The mean nearest-neighbour distance, band gap and density of crystals of space group Pm

For 9 crystals of space group Pm, we calculated the mean nearest-neighbour distance, band gap and density with SCAN, using VASP, and gathered the results in the table.

\begin{tabular}{lrrr}
\hline
crystal & mean nearest-neighbour distance (Å) & band gap (eV) & density (g/cm³) \\
\hline
V2W2Si5Ge3 & 2.56 & 0.00 & 8.459 \\
Mg2BeCd2HgSe6 & 2.47 & 1.46 & 5.161 \\
Ti2PtIrSi4 & 2.50 & 0.00 & 8.836 \\
Al2GaInP4 & 2.38 & 1.60 & 3.491 \\
Mg2BeCd2HgS6 & 2.35 & 2.03 & 4.199 \\
Sr2SeSO6 & 1.82 & 4.26 & 4.339 \\
GaIn3As3N & 2.32 & 0.00 & 5.844 \\
ZrNbRu2Si2 & 2.53 & 0.00 & 8.095 \\
Mg2BeCd2HgTe6 & 2.68 & 1.36 & 5.403 \\
\hline
\end{tabular}

The density generally moves against the band gap. Crystals with a larger band gap mostly show a lower density, even if not all of them do. Sr2SeSO6 and Al2GaInP4 go against this trend. Sr2SeSO6 has the larger band gap (4.26 eV against 1.60 eV), yet its density is higher, at 4.339 g/cm³ against 3.491 g/cm³. On average, the band gap is 0.00 eV for the 3 crystals that contain silicon and 1.78 eV for the others.